### Comparing distance to the site's neighbours, change in volume per atom and substitution energy among gallium-doped crystals that contain nitrogen

The table summarizes MACE-MPA-0 results from MACE for the distance to the site's neighbours, change in volume per atom and substitution energy of 13 gallium-doped crystals that contain nitrogen.

```
crystal     crystal structure                      defect  mean distance to neighbours (Å)  change in volume (%)  substitution energy (eV)
BN                zinc blende  Ga-doped, cell of 54 atoms                           1.7850                   2.6                      4.58
Sc2AlInN4                Pmm2  Ga-doped, cell of 32 atoms                           2.2376                   0.7                      1.95
Si3Ge3N8                   P3  Ga-doped, cell of 28 atoms                           1.9046                   0.4                      0.25
Si2GeN4                    P1  Ga-doped, cell of 28 atoms                           1.8924                   0.3                      0.32
Ge2SiN4                 I-42d  Ga-doped, cell of 28 atoms                           1.9301                  -0.2                     -0.01
SiGeN2O                  P2_1  Ga-doped, cell of 30 atoms                           1.8863                   1.9                      2.69
CaCN2                    R-3m  Ga-doped, cell of 32 atoms                           1.7276                   2.5                      3.51
ScAlN2                  P-3m1  Ga-doped, cell of 48 atoms                           2.1298                   0.5                      2.35
SiGe5N8                   I-4  Ga-doped, cell of 28 atoms                           1.9332                  -0.1                      0.03
Ti3Si3N8                  P-6  Ga-doped, cell of 28 atoms                           1.9276                   0.5                      2.50
MgSiN2                 Pna2_1  Ga-doped, cell of 32 atoms                           1.9285                   1.7                      3.15
Sc2Al2InN5               R-3m  Ga-doped, cell of 40 atoms                           2.1479                   0.5                      2.20
MoN                  P6_3/mmc  Ga-doped, cell of 32 atoms                           2.2196                   0.6                      1.78
```

- Among these crystals, Ga-doped BN has the highest substitution energy at 4.58 eV, while Ga-doped Ge2SiN4 has the lowest at -0.01 eV.
- Looking down the table, the crystals with a larger change in volume per atom mostly show a higher substitution energy as well.
- Still, there are departures from the trend, such as Ga-doped Sc2AlInN4 and Ga-doped Ti3Si3N8. Here Ga-doped Sc2AlInN4 has the larger change in volume per atom, at 0.7 % against 0.5 %, while its substitution energy is lower, at 1.95 eV against 2.50 eV.
- The 5 crystals that contain germanium have a mean substitution energy of 0.66 eV, compared with 2.75 eV for the rest.

Each defect is treated as neutral, and its energy is for atoms exchanged with the pure elements.